This report covers 14 crystals of space group C2/m that contain silicon. Their minimum optical phonon frequency, band gap and maximum zone-centre phonon frequency without LO shift were obtained from r2SCAN calculations carried out in the unnamed code and are given in the following table.

```
crystal     min. optical phonon at Γ (cm⁻¹)  band gap (eV)  max. phonon at Γ, no LO shift (cm⁻¹)
In2Si2O7                              109.9           3.63                               1153.95
Lu2Si2O7                               90.8           5.31                               1107.73
Y2Si2O7                               110.9           5.46                               1082.21
Al2Ga2SiO8                            163.3           4.44                                930.75
TiSi3O8                               144.0           2.21                                911.60
Si3SnO8                               181.6           4.32                                900.93
SiSn3O8                               123.6           2.15                                806.34
Si                                     98.7           0.42                                542.16
Y2Si2S7                              −154.1           1.85                                534.16
Si4Ge                                 100.9           0.74                                505.17
W2MoSi6                               131.8           0.00                                454.29
Y2Si2Se7                             −125.1           0.85                                429.43
SiGeSn                                 60.8           0.21                                426.25
SiGePb                                 37.2           0.00                                411.15
```

A higher maximum zone-centre phonon frequency without LO shift is, for the most part, accompanied by a larger band gap. This does not hold for In2Si2O7 and Y2Si2O7. The maximum zone-centre phonon frequency without LO shift is 1153.95 cm⁻¹ for In2Si2O7 and 1082.21 cm⁻¹ for Y2Si2O7, while the band gap is 3.63 eV and 5.46 eV, so the band gap of In2Si2O7 is smaller. A similar departure is observed when Si is compared with Y2Si2Se7. The maximum zone-centre phonon frequency without LO shift is higher for Si (542.16 cm⁻¹) than for Y2Si2Se7 (429.43 cm⁻¹), whereas the band gap of Si (0.42 eV) is smaller than that of Y2Si2Se7 (0.85 eV). For the 7 entries that contain oxygen, the mean band gap amounts to 3.93 eV, as against 0.58 eV for the remainder. Where a phonon frequency in the table is listed as negative, the frequency is in fact imaginary. This means that the crystal is not stable in the structure considered.